Summary of computed density of states near the Fermi level and lattice parameter c for crystals of the NiAs type that contain sulfur

We calculated the density of states near the Fermi level and lattice parameter c of 9 crystals of the NiAs type that contain sulfur with r2SCAN as implemented in the unnamed plane-wave code, and the values are collected in the table.

```
crystal	DOS within 0.2 eV of the Fermi level (states/eV per atom)	c (Å)
FeS	0.81	5.081
VS	0.76	6.062
NbS	0.66	6.626
TiS	0.63	6.413
TaS	0.57	6.693
CoS	0.56	5.232
ScS	0.55	6.362
ZrS	0.39	7.070
HfS	0.28	7.052
```

- Of the crystals in the table, FeS had the highest density of states near the Fermi level (0.81 states/eV per atom) and HfS the lowest density of states near the Fermi level (0.28 states/eV per atom).
- In most cases, a larger lattice parameter c was accompanied by a lower density of states near the Fermi level.
- The trend was broken by NbS and CoS: although the lattice parameter c was larger for NbS (6.626 Å) than for CoS (5.232 Å), the density of states near the Fermi level of NbS was higher, at 0.66 states/eV per atom against 0.56 states/eV per atom.
- In the series VS 0.76 states/eV per atom, NbS 0.66 states/eV per atom, TaS 0.57 states/eV per atom, where only one element changed down a group, the density of states near the Fermi level decreased at each step.